## Results for films that contain oxygen: minimum direct gap and ionisation energy

For 7 films that contain oxygen, the table shows minimum direct gap and ionisation energy. These are results of TPSS calculations run in VASP 6.6.1. The structures used here were relaxed in advance at the PBEsol level.

\begin{tabular}{lrrrr}
\hline
crystal & crystal structure & film & minimum direct gap (eV) & ionisation energy (eV) \\
\hline
HfTiO4(100) & Pmn2\_1 & 5.8 Å & 4.3 & 7.6 \\
SiO2(0001) & P3\_221 & 5.5 Å & 3.8 & 8.3 \\
TiO2(101) & I4\_1/amd & 10.5 Å & 3.1 & 7.5 \\
AlGaO3(11-20) & R3m & 6.2 Å & 2.6 & 6.8 \\
Na2O(111) & – & 13 Å, Na at the surface & 1.8 & 3.0 \\
AlCoO3(0001) & R-3 & 12.9 Å & 1.2 & 6.1 \\
Na3AgO2(111) & – & 13 Å, Ag at the surface & 0.3 & 4.2 \\
\hline
\end{tabular}

A larger minimum direct gap tends to go with a higher ionisation energy, though not in every case. One exception: HfTiO4(100) has a larger minimum direct gap than SiO2(0001), 4.3 eV against 3.8 eV, but a lower ionisation energy, 7.6 eV against 8.3 eV. At the top of the range in minimum direct gap stands HfTiO4(100), with 4.3 eV. At the bottom stands Na3AgO2(111), with 0.3 eV.